Crystals that contain scandium and their minimum direct gaps

This table collects calculated minimum direct gaps for 15 crystals that contain scandium, obtained with HSE06 as implemented in VASP. Structural relaxation preceded the calculations and was done with PBE. Unlike the other columns, the mean atomic mass follows from the formula alone and was not calculated.

```
crystal        structure  mean atomic mass (u)  minimum direct gap (eV)
ScPtSb      half-Heusler                 120.6                    1.137
ScCuTe2             P3m1                  90.9                    1.533
CsScPBr              R3m                  72.2                    2.706
RbScPBr              R3m                  60.3                    3.076
KScPBr               R3m                  48.7                    3.131
ScGaIn2O6          P-6m2                  44.0                    3.385
YScGaN3             P3m1                  40.9                    2.978
ScGa2InO6             Cm                  39.5                    3.554
LuSc2AlO6         P4/mmm                  38.8                    1.519
KScCd2F8              Cm                  38.4                    5.713
ScGaN2              R-3m                  35.7                    4.016
YSc2AlN4              Cm                  32.7                    2.424
Sc4Ga3BN8             Pm                  32.0                    3.258
BaSc2Si2O8         P-3c1                  31.6                    6.133
Sc2O3               R-3c                  27.6                    6.115
```

Among these crystals, the largest minimum direct gap belongs to BaSc2Si2O8, at 6.133 eV, and the smallest to ScPtSb, at 1.137 eV. Where the minimum direct gap is larger, the mean atomic mass is in most cases lower.

For ScGaIn2O6 and YSc2AlN4, the tendency is reversed. Although ScGaIn2O6 has the larger minimum direct gap (3.385 eV against 2.424 eV), its mean atomic mass of 44.0 u is higher than that of YSc2AlN4, 32.7 u. For ScCuTe2 and LuSc2AlO6, the minimum direct gap is nearly identical (1.533 eV, 1.519 eV), while the mean atomic mass is 90.9 u and 38.8 u respectively. The minimum direct gap falls steadily along KScPBr 3.131 eV, RbScPBr 3.076 eV, CsScPBr 2.706 eV, where a single element is replaced by the next one down its group.